Density of states near the Fermi level and work function across films with (001) faces

VASP 6.6.1 calculations at the optB88-vdW level gave the density of states near the Fermi level and work function of the 12 films with (001) faces listed here. Crystal structures come from a prior relaxation with PBE.

```
crystal          crystal structure                     film  DOS within 0.2 eV of the Fermi level (states/eV per atom)  work function (eV)
ZrN(001)                 rock salt                    9.2 Å                                                       0.48                2.50
Hf2Ta4V3C9(001)                  –  14 Å, Hf at the surface                                                       0.47                3.74
TaW2Mo4(001)                     –  10 Å, Ta at the surface                                                       0.89                3.86
ZrHf2C3(001)                  Immm                   19.8 Å                                                       0.28                3.93
W2Mo5(001)                       –  10 Å, Mo at the surface                                                       0.89                4.13
Al6Co(001)                    C2/m                    6.3 Å                                                       0.53                4.24
Ta2VC3(001)                      –  14 Å, Ta at the surface                                                       0.61                4.37
CdAg2(001)                    Immm                   18.0 Å                                                       0.31                4.39
AlIn2As3(001)                    –   8 Å, In at the surface                                                       0.43                4.49
Ta4V3Mo2C9(001)                  –  14 Å, Mo at the surface                                                       0.51                4.65
AlGa2As3(001)                    –   8 Å, Ga at the surface                                                       0.46                4.96
AlAs(001)                        –   8 Å, Al at the surface                                                       0.56                5.06
```

Across these entries, work function and density of states near the Fermi level vary without a clear connection. The work function is largest for AlAs(001) (5.06 eV) and smallest for ZrN(001) (2.50 eV).